We calculated the lattice parameter b and lattice parameter a of 6 crystals of space group Immm that contain nitrogen with PET-MAD-S 1.6+D3(BJ), using UPET, and the results are collected in the table. The mean atomic mass comes straight from the formula and is not an outcome of the calculations.

| crystal | b (Å) | mean atomic mass (u) | a (Å) |
|---|---|---|---|
| Lu2YN3 | 4.763 | 80.14 | 3.3653 |
| Sc2BiN3 | 4.735 | 56.82 | 3.2882 |
| Sc2InN3 | 4.539 | 41.13 | 3.2102 |
| YSc2N3 | 4.634 | 36.81 | 3.2516 |
| Sc2GaN3 | 4.464 | 33.61 | 3.1001 |
| Sc2AlN3 | 4.410 | 26.49 | 3.0426 |

Without a single exception, the crystals stand in the same order whether we rank them by lattice parameter a or by lattice parameter b. Consider the series Sc2AlN3 4.410 Å, Sc2GaN3 4.464 Å, Sc2InN3 4.539 Å. Only one element changes, moving down its group, and each step brings a larger value of the lattice parameter b. The lattice parameter b spans from 4.410 Å for Sc2AlN3 up to 4.763 Å for Lu2YN3.